This table holds the volume per atom, density and formation energy that I calculated for 9 crystals that contain copper. The calculations were done with PBE in VASP. The mean atomic mass is not a result of the calculations. It follows directly from the formula.

| crystal | structure | mean atomic mass (u) | volume per atom (Å³) | density (g/cm³) | formation energy (eV/atom) |
|---|---|---|---|---|---|
| BaCu2B2O6 | I4/mcm | 34.7 | 14.28 | 4.04 | -1.92 |
| NaCu4S4 | P-3m1 | 45.0 | 17.31 | 4.32 | -0.38 |
| CoCuS2 | P-6m2 | 46.6 | 16.48 | 4.70 | -0.10 |
| NbCo2Cu | P4/mmm | 68.6 | 12.79 | 8.90 | -0.01 |
| GaCuSe2 | I-42d | 72.8 | 22.70 | 5.32 | -0.48 |
| Al3CuPd3Pt | P4mm | 82.4 | 14.34 | 9.53 | -0.75 |
| Cu3I2Br | Imm2 | 87.4 | 26.54 | 5.47 | -0.27 |
| In3Cu3AgSn | Pmm2 | 95.2 | 19.36 | 8.17 | 0.03 |
| InCu2BiSb2 | R3m | 115.7 | 24.28 | 7.91 | 0.06 |

- In most cases I see a higher mean atomic mass go along with a larger volume per atom.
- This does not hold for NaCu4S4 and NbCo2Cu. Although NaCu4S4 has the larger volume per atom (17.31 Å³ against 12.79 Å³), its mean atomic mass of 45.0 u is lower than that of NbCo2Cu, 68.6 u.
- Although the volume per atom of BaCu2B2O6 (14.28 Å³) is close to that of Al3CuPd3Pt (14.34 Å³), their mean atomic masses differ clearly, at 34.7 u and 82.4 u.

I note that calculations like these cannot tell which of the crystals can be made. Some of them exist only on paper.